## Table of computed effective electron mass, band gap and volume per atom for crystals that contain scandium

Listed below are 7 crystals that contain scandium together with their effective electron mass, band gap and volume per atom. These quantities were computed with PBE, and the calculations were run in VASP 6.6.1. The mean atomic mass requires no calculation of the crystal, since it is fixed by the chemical formula.

| crystal | structure | electron mass (mₑ) | band gap (eV) | volume per atom (Å³) | mean atomic mass (u) |
|---|---|---|---|---|---|
| YSc2Al2N5 | Immm | 0.34 | 0.579 | 11.204 | 30.3 |
| ScGaO3 | R-3 | 1.39 | 4.212 | 11.022 | 32.5 |
| Sc4In3N7 | R3m | 0.53 | 0.821 | 12.174 | 44.5 |
| Sc2SnPbO6 | R3 | 0.81 | 2.308 | 13.469 | 51.2 |
| KScHf2O6 | P4/mmm | 0.95 | 1.747 | 13.463 | 53.7 |
| Sc2AlGaSe6 | R3 | 0.59 | 0.893 | 23.804 | 66.0 |
| ScPb2BiO6 | Fm-3m | 0.45 | 1.765 | 14.626 | 76.4 |

The table shows a tendency for the effective electron mass to increase along with the band gap, such that crystals with a larger band gap mostly have a larger effective electron mass. One deviation concerns ScPb2BiO6 and Sc2AlGaSe6. The band gap is larger for ScPb2BiO6, at 1.765 eV against 0.893 eV, but the effective electron mass of ScPb2BiO6, 0.45 mₑ, is smaller than that of Sc2AlGaSe6, 0.59 mₑ. The 4 crystals that contain oxygen have a mean band gap of 2.508 eV, while the remaining crystals have a mean of 0.764 eV. The values of the band gap span the interval between 0.579 eV, found for YSc2Al2N5, and 4.212 eV, found for ScGaO3.